This table holds surface energy and mean nearest-neighbour distance of 15 films with (010) faces, each computed with MACE-MPA-0 using MACE 0.3.16.

```
crystal         crystal structure    film  surface energy (J/m²)  mean nearest-neighbour distance (Å)
GeSnO4(010)                P2_1/c   9.9 Å                   1.06                               1.8917
ZrGeO4(010)                  Cmmm  16.7 Å                   0.93                               1.9559
Mg2ZnCdO4(010)               Amm2   8.0 Å                   2.57                               1.9559
Al3SbPN(010)                   Cm   7.3 Å                   0.54                               2.0876
ScAlInN3(010)                Imm2   8.9 Å                   0.85                               2.1103
ZrTiC2(010)                  Pmmn   9.0 Å                   2.03                               2.1979
ZnCuS2(010)                Pmc2_1  19.5 Å                   0.39                               2.2839
VWSi4(010)                   Cmmm   7.8 Å                   1.92                               2.5057
VNiPt(010)                   Imm2   7.3 Å                   2.54                               2.5316
Ni3Sn3Bi(010)                  Cm   8.2 Å                   0.86                               2.5993
TaWSi2Ge2(010)               Amm2   9.3 Å                   1.46                               2.6056
Al2GaSb3(010)                  Cm   6.5 Å                   0.47                               2.6555
AlGa3Sb4(010)                  Cm   8.7 Å                   0.45                               2.6596
NbW2Mo2(010)                 Fmmm   6.7 Å                   2.88                               2.7216
CuAuSn8(010)                 C222  11.6 Å                   0.32                               2.7907
```

The mean nearest-neighbour distance spans 1.8917 Å (GeSnO4(010)) to 2.7907 Å (CuAuSn8(010)). This table shows no consistent relation between the surface energy and the mean nearest-neighbour distance. ScAlInN3(010) and Ni3Sn3Bi(010) have nearly the same surface energy (0.85 J/m² and 0.86 J/m²), but their mean nearest-neighbour distance differs clearly: 2.1103 Å against 2.5993 Å.